### Calculated bulk modulus, elastic constant C11 and density for crystals of space group P6/mmm

The numbers below are calculated, not measured: bulk modulus, elastic constant C11 and density for 11 crystals of space group P6/mmm, obtained with PET-OMAD-S in UPET 0.3.1.

```
crystal  bulk modulus (GPa)  C11 (GPa)  density (g/cm³)
HfTa3B8              262.38      547.3            12.18
HfB2                 225.90      538.1            11.35
HfNbB4               241.07      538.0             9.27
YRu3B2               225.87      345.5             8.92
HfNb3B8              255.25      544.9             8.14
HfTi3B8              223.98      588.4             6.45
ZrB2                 221.00      512.5             6.20
Y3ZrB8               167.45      381.3             5.43
TiB2                 241.92      635.3             4.59
WS3                   76.04      151.4             4.31
MgSc3B8              168.29      458.6             3.50
```

In this set, HfTa3B8 has the highest bulk modulus, 262.38 GPa, and WS3 the lowest, 76.04 GPa. Bulk modulus and elastic constant C11 broadly move in the same direction in this set: a higher bulk modulus tends to come with a higher elastic constant C11. For HfNbB4 and HfTi3B8, the bulk modulus is 241.07 GPa and 223.98 GPa, and the elastic constant C11 is 538.0 GPa and 588.4 GPa. Here the crystal with the higher bulk modulus has the lower elastic constant C11, against the tendency. We see the same kind of exception with HfTa3B8 and TiB2. Although the bulk modulus of HfTa3B8 is higher (262.38 GPa against 241.92 GPa), its elastic constant C11 is lower: 547.3 GPa for HfTa3B8 versus 635.3 GPa for TiB2. The mean bulk modulus is 241.72 GPa for the 5 crystals that contain hafnium and 183.43 GPa for all the others.